Ionisation energy and minimum direct gap of selected sheets that contain indium

For 12 sheets that contain indium I calculated ionisation energy and minimum direct gap with r2SCAN. The runs were done in VASP 6.6.1, and the results are in the table.

```
crystal,ionisation energy (eV),minimum direct gap (eV)
InCl3,8.6,4.6
InBr3,7.7,3.6
InI3,6.7,2.3
In2Ge2S5,6.1,1.2
In3TeSeS,6.0,2.0
BaIn2Te4,6.0,1.1
InTe,5.7,1.9
InCl,5.6,3.3
GaIn5Te6,5.6,1.8
GaInTe2,5.6,1.7
InBr,5.4,2.9
InI,5.1,2.6
```

I see no consistent connection between minimum direct gap and ionisation energy in these data. Ionisation energy ranges from 5.1 eV for InI to 8.6 eV for InCl3.